### Table of minimum direct gap, effective hole mass and formation energy for crystals that contain hafnium

The table below lists the minimum direct gap, effective hole mass and formation energy of 13 crystals that contain hafnium, calculated with LDA in SIESTA.

```
crystal     structure  minimum direct gap (eV)  hole mass (mₑ)  formation energy (eV/atom)
HfSiO4           P321                      4.9           1.415                     -3.2815
Sr2HfSnO6        P4/m                      3.9           1.091                     -3.2659
HfO2         fluorite                      3.7           0.706                     -3.9810
CaHfAl2O6      P4/mmm                      2.9           0.766                     -3.4641
HfTiO4         I4_1md                      2.5           2.110                     -3.7354
HfSiGe2O8        Cmm2                      2.1           1.520                     -2.6503
HfTi2Pb3O9       Cmmm                      2.1           0.433                     -2.7880
HfTiPb2O6      P4/mmm                      1.6           0.412                     -2.9083
HfSeS            P3m1                      1.4           0.262                     -1.5986
HfS3           P2_1/m                      0.9           0.600                     -1.5129
HfSi3C4          P3m1                      0.9           0.351                     -0.1253
ZrHf2S6          C2/m                      0.7           0.550                     -1.7887
HfPtSe2S2        P2/m                      0.5           0.478                     -0.9565
```

HfSiO4 has the largest minimum direct gap in the table, at 4.9 eV, and HfPtSe2S2 the smallest, at 0.5 eV. In general, where the minimum direct gap is larger, the formation energy is lower, with some exceptions. It does not hold for Sr2HfSnO6 and HfTiO4. Here the crystal with the larger minimum direct gap, Sr2HfSnO6 (3.9 eV against 2.5 eV), is also the one whose formation energy is higher (-3.2659 eV/atom against -3.7354 eV/atom). Averaged over the 8 crystals that contain oxygen, the minimum direct gap is 3.0 eV. For the rest it is 0.9 eV.